Surface energy and minimum direct gap of films with (010) faces

This table gives calculated values of the surface energy and minimum direct gap for 7 films with (010) faces. The calculations used PBEsol as implemented in Quantum ESPRESSO.

```
crystal          crystal structure    film  surface energy (J/m²)  minimum direct gap (eV)
CdHg2Te3(010)                 Imm2  20.7 Å                  0.180                      0.3
Ga4SbAs3(010)                   Cm   6.1 Å                  0.569                      0.7
AlIn2SbAs2(010)               Imm2   8.6 Å                  0.575                      0.7
AlGaPN(010)                     Cm   7.0 Å                  0.843                      1.0
Sc2AlIn2N5(010)               Imm2   9.1 Å                  1.005                      1.1
Ti2N2O(010)                     Cc  10.2 Å                  1.374                      1.7
HfO2(010)                   P2_1/c  10.4 Å                  2.735                      1.8
```

The minimum direct gap ranges from 0.3 eV for CdHg2Te3(010) to 1.8 eV for HfO2(010). As a rule, the crystals with the larger minimum direct gap are also those whose surface energy is higher.